# Computed density and mean nearest-neighbour distance for crystals that contain phosphorus

The density and mean nearest-neighbour distance reported here for 12 crystals that contain phosphorus are calculated values. I obtained them with PET-OMAD-S, as implemented in UPET, and list them in the table. I obtained the mean atomic mass from the chemical formula alone, not from the calculations.

```
crystal     structure  mean atomic mass (u)  density (g/cm³)  mean nearest-neighbour distance (Å)
AlP              R-3m                  29.0              2.3                               2.3030
Al5GaAs2P4         Pm                  39.9              3.1                               2.3784
Al2In2AsP3       Amm2                  56.4              4.0                               2.4323
In8As3P5           Pm                  81.1              5.1                               2.5608
As3P             R-3m                  63.9              5.4                               2.4229
Li2TaPO6         P4/m                  32.2              5.6                               1.8732
ZnHgPI           Pmm2                 106.0              6.3                               2.4598
YPbPS          P4/mmm                  89.8              6.3                               2.8688
AgPN2           I-42d                  41.7              6.3                               1.8269
LiCo6P4         P-6m2                  44.0              6.8                               2.2363
TaNbP2          P-6m2                  84.0              9.0                               2.5203
WP               Pnma                 107.4             12.5                               2.4563
```

The mean nearest-neighbour distance ranges from 1.8269 Å for AgPN2 to 2.8688 Å for YPbPS. The mean nearest-neighbour distance and the mean atomic mass broadly go together in this table. A larger mean nearest-neighbour distance usually comes with a higher mean atomic mass. I find a departure from this tendency in AlP and AgPN2. The mean nearest-neighbour distance is 2.3030 Å for AlP and 1.8269 Å for AgPN2, so it is larger for AlP, yet the mean atomic mass of AlP, 29.0 u, is lower than the 41.7 u of AgPN2. A further exception is found for In8As3P5 and WP: In8As3P5 has the larger mean nearest-neighbour distance (2.5608 Å against 2.4563 Å), yet its mean atomic mass of 81.1 u is lower than the 107.4 u of WP. Although the mean nearest-neighbour distance is almost equal for As3P (2.4229 Å) and WP (2.4563 Å), the mean atomic mass is 63.9 u for the former and 107.4 u for the latter.